# Comparing work function and density of states near the Fermi level across films with (001) faces

Here we look at 6 films with (001) faces. For each one the table gives work function and density of states near the Fermi level, calculated with revPBE using Quantum ESPRESSO 7.5. These results rest on structures relaxed with PBEsol, which is another method than the one used here.

```
crystal         crystal structure                     film  work function (eV)  DOS within 0.2 eV of the Fermi level (states/eV per atom)
VC(001)                 rock salt                   10.3 Å                 4.1                                                        0.6
Au5Pd3Pt2(001)                  –  12 Å, Pt at the surface                 5.4                                                        0.8
Ni(001)                       fcc                    6.9 Å                 4.8                                                        1.8
ReMo2(001)                   Fmmm                   19.9 Å                 4.6                                                        1.0
Y(001)                        fcc                   12.4 Å                 2.7                                                        1.9
TiSi2(001)                   Cmcm                    8.9 Å                 4.4                                                        0.3
```

The density of states near the Fermi level and the work function show no clear relation in this table.